**Sheets that contain zirconium and their calculated energy above the bulk, layer spacing and mean nearest-neighbour distance**

Calculated values of the energy above the bulk, layer spacing and mean nearest-neighbour distance for 9 sheets that contain zirconium are summarized below. The calculations used PBE+D3(BJ) as implemented in VASP.

```
crystal        form  energy above the bulk (J/m²)  layer spacing (Å)  mean nearest-neighbour distance (Å)
ZrTiBr2    2 layers                          0.38               9.32                               2.6857
ZrCl       2 layers                          0.33               8.87                               2.6277
ZrHfVTe6   2 layers                          0.57               6.60                               2.7983
ZrTiTe4    3 layers                          0.64               6.50                               2.7955
ZrAsBr     5 layers                          0.49               6.25                               2.6883
ZrSnSe4    3 layers                          0.43               6.07                               2.6953
ZrSe2      4 layers                          0.48               6.04                               2.6875
ZrHfP2Cl2  2 layers                          0.40               5.98                               2.5597
ZrPCl      3 layers                          0.41               5.97                               2.5783
```

In general, the mean nearest-neighbour distance is larger where the energy above the bulk is higher, with some exceptions. Compared with ZrCl, ZrHfP2Cl2 has a higher energy above the bulk (0.40 J/m² versus 0.33 J/m²) but a mean nearest-neighbour distance that is smaller (2.5597 Å versus 2.6277 Å), contrary to the general tendency.